This table reports the formation energies of 12 crystals of space group Imm2 that contain nitrogen, calculated with PBE using SIESTA 5.4.2. The column of mean atomic masses is derived from the formulas rather than computed.

| crystal | mean atomic mass (u) | formation energy (eV/atom) |
|---|---|---|
| Ta2NbCN2 | 82.47 | −1.0419 |
| TaNbN2 | 75.47 | −1.3634 |
| ZrHf3TiN5 | 74.46 | −1.9061 |
| Hf2Mo3SiCN3 | 72.69 | −0.6802 |
| Ta3Nb5N8 | 69.96 | −1.3123 |
| VWN2 | 65.70 | −0.9202 |
| TiNbWN3 | 61.11 | −1.1029 |
| TiNbMoN3 | 46.46 | −1.2050 |
| VMoN2 | 43.73 | −1.0268 |
| TiNbCrN3 | 39.13 | −1.2945 |
| Y2Sc3Al2N7 | 33.19 | −1.7170 |
| Ti2VCN2 | 31.12 | −1.4244 |

Across the table, the formation energy ranges from −1.9061 eV/atom for ZrHf3TiN5 to −0.6802 eV/atom for Hf2Mo3SiCN3. Comparing the mean atomic mass with the formation energy across the table reveals no systematic trend. Despite nearly equal mean atomic mass (75.47 u for TaNbN2, 74.46 u for ZrHf3TiN5), these two crystals differ clearly in formation energy (−1.3634 eV/atom and −1.9061 eV/atom). Averaged over the 3 entries that contain molybdenum, the formation energy is −0.9707 eV/atom, whereas the remaining crystals average −1.3425 eV/atom. Along the series TiNbCrN3 −1.2945 eV/atom, TiNbMoN3 −1.2050 eV/atom, TiNbWN3 −1.1029 eV/atom, where one element moves down its group, the formation energy increases at each step.

From calculations of this kind alone, it is not clear that all of these crystals can be made, and some exist only on paper.